For 7 films with (100) faces we have calculated the ionisation energy and band gap with LAK, using VASP, and the results are collected in the following table. The crystal structures had been relaxed beforehand with another method, LDA.

```
crystal          crystal structure    film  ionisation energy (eV)  band gap (eV)
PbClF(100)                  P4/nmm  10.0 Å                    6.56            4.1
ZrSi3O8(100)                  Cmmm   8.9 Å                    7.08            2.7
HfSnO4(100)                   Cmmm  13.4 Å                    7.77            2.2
GaIn2As3(100)                I-4m2   8.3 Å                    5.13            1.3
Ag2Se(100)                    Cmcm   9.0 Å                    5.68            1.2
Al2InSb2As(100)              I-4m2   8.6 Å                    4.86            0.9
IrSbS(100)                  Pmn2_1   3.8 Å                    4.76            0.3
```

The band gap spans a range from 0.3 eV for IrSbS(100) up to 4.1 eV for PbClF(100). As a broad tendency, the crystals with the higher ionisation energy are also those with the larger band gap, but the tendency admits exceptions. HfSnO4(100) is an exception: its ionisation energy is higher than that of PbClF(100) (7.77 eV against 6.56 eV), yet its band gap is smaller, 2.2 eV against 4.1 eV.